**Calculated Fermi velocity and density of states near the Fermi level for crystals of two elements**

For 10 crystals of two elements we calculated the Fermi velocity and density of states near the Fermi level with PBEsol in PySCF 2.15.1, and the results are gathered in the table below. Before these calculations, all structures were relaxed with r2SCAN. The mean atomic mass in the table was not calculated but simply worked out from each formula.

| crystal | structure | mean Fermi velocity (×10⁵ m/s) | DOS within 0.2 eV of the Fermi level (states/eV per atom) | mean atomic mass (u) |
|---|---|---|---|---|
| Pt2Si | I4/mmm | 10.23 | 0.256 | 139.41 |
| SnSb | zinc blende | 4.76 | 1.026 | 120.23 |
| CdTe | rock salt | 5.85 | 0.494 | 120.00 |
| WMo3 | P2/m | 7.11 | 0.593 | 117.92 |
| GaSb | P6/mmm | 11.52 | 0.471 | 95.74 |
| Ga2Cu | P4/mmm | 11.45 | 0.252 | 67.66 |
| RuSi | NiAs type | 2.36 | 0.536 | 64.58 |
| AlRu | CsCl type | 5.73 | 0.772 | 64.03 |
| MoN | zinc blende | 3.94 | 1.024 | 54.98 |
| LiO | rock salt | 2.57 | 1.215 | 11.47 |

Of all the crystals in the table, GaSb has the highest Fermi velocity at 11.52 ×10⁵ m/s, while RuSi has the lowest at 2.36 ×10⁵ m/s. Crystals with a higher density of states near the Fermi level mostly have a lower Fermi velocity, although the trend is not strict. SnSb and RuSi break the pattern: SnSb has the higher density of states near the Fermi level of the two (1.026 states/eV per atom versus 0.536 states/eV per atom), and still its Fermi velocity (4.76 ×10⁵ m/s) is higher than that of RuSi (2.36 ×10⁵ m/s).